# Computed net spin moment per atom outside the frozen 4f shells and volume per atom: crystals of space group Fm-3m

The table lists net spin moment per atom outside the frozen 4f shells and volume per atom for 6 crystals of space group Fm-3m, calculated with PBE in VASP 6.6.1. Unlike the other columns, the mean atomic mass follows from the formula alone.

| crystal | mean atomic mass (u) | net moment per atom, without frozen 4f (μB) | volume per atom (Å³) |
|---|---|---|---|
| Pr6Ga16Ni6Ir | 86 | 0.00 | 17.9 |
| Pr6Fe16Ge7 | 77 | 1.02 | 16.5 |
| Er6Fe16Si7 | 72 | 0.31 | 13.8 |
| Tb6Mn23P | 75 | 0.76 | 15.6 |
| Pr6Mn23Bi | 77 | 0.74 | 18.4 |
| Dy2Ni21B6 | 56 | 0.00 | 10.4 |

Broadly, a crystal with a larger volume per atom also has a higher mean atomic mass. One case against the tendency is Pr6Mn23Bi versus Pr6Ga16Ni6Ir: volume per atom 18.4 Å³ against 17.9 Å³, but mean atomic mass 77 u against 86 u, so the mean atomic mass of Pr6Mn23Bi is lower. Of all entries, Pr6Mn23Bi has the largest volume per atom, at 18.4 Å³, and Dy2Ni21B6 the smallest, at 10.4 Å³.